**Calculated maximum shift of a host atom and defect formation energy for tin vacancies in crystals that contain tin**

This table gives 15 tin vacancies in crystals that contain tin with their maximum shift of a host atom and defect formation energy, calculated in VASP with r2SCAN.

```
crystal     crystal structure                                                defect  max. shift of a host atom (Å)  defect formation energy (eV)
SiSn                     Imm2            Sn vacancy (site 1 of 3), cell of 29 atoms                            2.6                           1.5
ZrTiSn2S8                C2/m                          Sn vacancy, cell of 23 atoms                            0.8                           2.7
Si5Sn3                   Cmm2  Sn vacancy (next to 3 Si and 1 Sn), cell of 31 atoms                            0.7                           2.6
Si5GeSn2                 Cmm2                          Sn vacancy, cell of 31 atoms                            0.6                           2.5
Ge3Sn                     R3m                          Sn vacancy, cell of 27 atoms                            0.6                           2.5
SiGe7Sn4                 P3m1            Sn vacancy (site 3 of 4), cell of 35 atoms                            0.5                           2.5
GeSn                    P-3m1           Sn vacancy (next to 4 Ge), cell of 31 atoms                            0.5                           2.7
Al2SnPbO6                  R3                          Sn vacancy, cell of 39 atoms                            0.4                           5.1
SnSiO4                   Cmmm                          Sn vacancy, cell of 23 atoms                            0.3                           9.8
Cd2SnO4                spinel                          Sn vacancy, cell of 27 atoms                            0.3                          10.3
Si6GeSn                   R3m                          Sn vacancy, cell of 31 atoms                            0.3                           3.4
Si3Ge4Sn                P-43m                          Sn vacancy, cell of 31 atoms                            0.3                           2.9
Si4GeSn                C222_1                          Sn vacancy, cell of 23 atoms                            0.2                           3.5
BeCdSn2As4              I-42m                          Sn vacancy, cell of 31 atoms                            0.2                           4.0
Nb3Sn                   Pm-3n                          Sn vacancy, cell of 31 atoms                            0.0                           4.7
```

Maximum shift of a host atom tends to be smaller where defect formation energy is higher. One exception: the defect formation energy of the Sn vacancy in ZrTiSn2S8 is higher than that of the Sn vacancy in SiGe7Sn4, 2.7 eV against 2.5 eV, yet its maximum shift of a host atom, 0.8 Å, is larger than 0.5 Å. Mean defect formation energy: 8.4 eV for the 3 crystals that contain oxygen, 3.0 eV for the others.

Neutral defects only. Energies assume exchange of atoms with the pure elements.